Results for crystals of four elements: Poisson's ratio and minimum optical phonon frequency

We calculate the Poisson's ratio and minimum optical phonon frequency of 10 crystals of four elements with PET-OMat-S+D3(BJ), using UPET 0.3.1, and collect the results in the table below.

| crystal | Poisson's ratio | min. optical phonon at Γ (cm⁻¹) |
|---|---|---|
| In5CuSe4S4 (Cmm2) | 0.282 | 38.35 |
| Al2Ga5InSb8 (Cm) | 0.278 | 26.54 |
| ZrHfP2Cl2 (Pm) | 0.232 | 89.96 |
| GaIn2SbAs2 (Cm) | 0.288 | 41.98 |
| Zn6Te2Se3S (P3m1) | 0.318 | 24.99 |
| YScGa2N4 (I-4) | 0.361 | 175.47 |
| InBi3Te3Se3 (R3m) | 0.350 | 21.02 |
| Zr2BrN2Cl (R3m) | 0.307 | 94.77 |
| Al2Ga5InAs8 (Cm) | 0.263 | 35.78 |
| Mg4Te2SeS (P-42m) | 0.367 | 51.17 |

The largest value of the minimum optical phonon frequency belongs to YScGa2N4 (175.47 cm⁻¹) and the smallest to InBi3Te3Se3 (21.02 cm⁻¹). We find no clear connection between the Poisson's ratio and the minimum optical phonon frequency here. Grouping the 5 crystals that contain indium gives a mean minimum optical phonon frequency of 32.73 cm⁻¹. Outside this group the mean is 87.27 cm⁻¹.